Here are mean nearest-neighbour distances for 18 crystals that contain niobium. The calculations used MACE-MPA-0+D3(BJ) and were carried out in MACE 0.3.16. The mean atomic mass is not a result of the calculations. It follows from the formula.

| crystal | structure | mean nearest-neighbour distance (Å) | mean atomic mass (u) |
|---|---|---|---|
| NbBO4 | I4_1/amd | 1.571 | 28.0 |
| K6TaNbO16 | C2 | 1.842 | 31.9 |
| LiNbO3 | Pna2_1 | 1.926 | 29.6 |
| NbSbO4 | Pmn2_1 | 1.937 | 46.4 |
| LiNbO3 | C2/m | 1.997 | 29.6 |
| Li2TaNbO6 | C2 | 2.001 | 38.4 |
| Sc6TaNbO14 | C2 | 2.027 | 34.9 |
| SrLi2Nb2O7 | I4/mmm | 2.051 | 33.3 |
| CaTaNbO6 | F-43m | 2.070 | 45.5 |
| KNaTaNbO6 | R3m | 2.087 | 43.2 |
| Na2TaNbO6 | P4/m | 2.093 | 41.6 |
| LuNbO4 | P-4m2 | 2.109 | 55.3 |
| Sr2ScNbO6 | I4/m | 2.138 | 40.9 |
| Sr3Nb2ZnO9 | P-3m1 | 2.152 | 43.9 |
| K2TaNbO6 | P4/mmm | 2.173 | 44.8 |
| KNbO3 | cubic perovskite | 2.184 | 36.0 |
| NbAlFe2 | Heusler | 2.544 | 57.9 |
| K2NaNb3Se9 | P3m1 | 2.641 | 72.7 |

Where the mean atomic mass is higher, the mean nearest-neighbour distance is usually larger too. NbSbO4 and KNbO3 are one exception to this. The mean atomic mass of NbSbO4 is higher (46.4 u against 36.0 u). Its mean nearest-neighbour distance is smaller (1.937 Å against 2.184 Å).